The minimum optical phonon frequency, formation energy and band gap of 13 crystals of space group I4_1/amd that contain oxygen were calculated with the unnamed plane-wave code at the PBEsol level and are collected in the table.

| crystal | min. optical phonon at Γ (cm⁻¹) | formation energy (eV/atom) | band gap (eV) |
|---|---|---|---|
| ZnCu2O4 | 86 | −0.755 | 0.3 |
| ZnCr2O4 | 131 | −1.895 | 1.2 |
| SrCu2O2 | 52 | −1.401 | 1.7 |
| BaAg2O2 | 32 | −1.164 | 1.9 |
| LiInO2 | 127 | −1.779 | 1.9 |
| BiVO4 | 70 | −2.018 | 2.5 |
| NbBO4 | 141 | −2.675 | 2.8 |
| LuVO4 | 93 | −3.042 | 2.9 |
| ThO2 | 98 | −3.702 | 3.0 |
| TaBO4 | 152 | −2.795 | 3.6 |
| ThGeO4 | 101 | −2.838 | 3.9 |
| ZrSiO4 | 129 | −3.226 | 4.7 |
| HfSiO4 | 135 | −3.247 | 5.4 |

On the whole, the formation energy is lower where the band gap is larger. Compare BaAg2O2 and ZnCr2O4: 1.9 eV against 1.2 eV for the band gap, but −1.164 eV/atom against −1.895 eV/atom for the formation energy, so the formation energy of BaAg2O2 is higher despite its larger band gap. The formation energy ranges from −3.702 eV/atom for ThO2 to −0.755 eV/atom for ZnCu2O4.